### Formation energy and volume per atom of crystals of space group P6_3/mmc that contain cobalt

For 11 crystals of space group P6_3/mmc that contain cobalt, the formation energy and volume per atom were calculated with PBE using VASP and are given below.

```
crystal	formation energy (eV/atom)	volume per atom (Å³)
Zr9V4Co	-0.036	19.5
Al4In6Co3	-0.014	17.6
Zr2CoP2	-1.232	16.1
Hf2CoP2	-1.138	15.6
Sc2Co3Pd3	-0.372	14.7
CoCuSn	0.165	14.5
LaGaCo5	-0.092	14.3
Ti2CoP2	-1.036	13.7
Li3Ti3Co6Pd	-0.079	13.1
InCoO3	-1.192	11.5
CrCo3C3	0.241	9.0
```

The formation energy ranges from -1.232 eV/atom for Zr2CoP2 to 0.241 eV/atom for CrCo3C3. No consistent connection is found here between formation energy and volume per atom. No steady trend in the formation energy is seen along the series Ti2CoP2 -1.036 eV/atom, Zr2CoP2 -1.232 eV/atom, Hf2CoP2 -1.138 eV/atom, in which a single element moves down its group. PBE typically gives volumes slightly larger than measured, so that the densities obtained are slightly too low.